Shear modulus, density, transverse speed of sound and elastic constant C13 for a set of crystals that contain nitrogen

This table contains 9 crystals that contain nitrogen. Their shear modulus, density, transverse speed of sound and elastic constant C13 were computed with PET-OMat-S in UPET 0.3.1.

| crystal | structure | shear modulus (GPa) | density (g/cm³) | transverse speed of sound (km/s) | C13 (GPa) |
|---|---|---|---|---|---|
| ZrTa4N5 | P-6m2 | 198.21 | 13.136 | 3.88 | 149 |
| Na2CaIN | P4/mmm | 24.93 | 3.223 | 2.78 | 15 |
| Cu2NCl | P3m1 | 21.00 | 4.936 | 2.06 | 24 |
| ScV2IN2 | P-6m2 | 74.64 | 5.884 | 3.56 | 43 |
| Sc2ZrN3 | P-3m1 | 155.15 | 5.271 | 5.43 | 104 |
| WN | wurtzite | 91.92 | 13.749 | 2.59 | 180 |
| AlIn2N3 | P3m1 | 65.82 | 5.820 | 3.36 | 74 |
| Hf4Cr2CN | P-3m1 | 71.62 | 11.196 | 2.53 | 98 |
| In5As2N3 | I-4m2 | 27.61 | 6.118 | 2.12 | 68 |

A higher transverse speed of sound is in general accompanied by a higher shear modulus. One departure is seen for Na2CaIN, whose transverse speed of sound of 2.78 km/s is higher than the 2.53 km/s of Hf4Cr2CN, while its shear modulus of 24.93 GPa is lower than the 71.62 GPa of Hf4Cr2CN. A further exception is formed by AlIn2N3 and WN: AlIn2N3 has the higher transverse speed of sound of the two (3.36 km/s against 2.59 km/s), yet its shear modulus is lower than that of WN (65.82 GPa against 91.92 GPa). Among the crystals listed, Sc2ZrN3 has the highest transverse speed of sound, at 5.43 km/s, and Cu2NCl the lowest, at 2.06 km/s.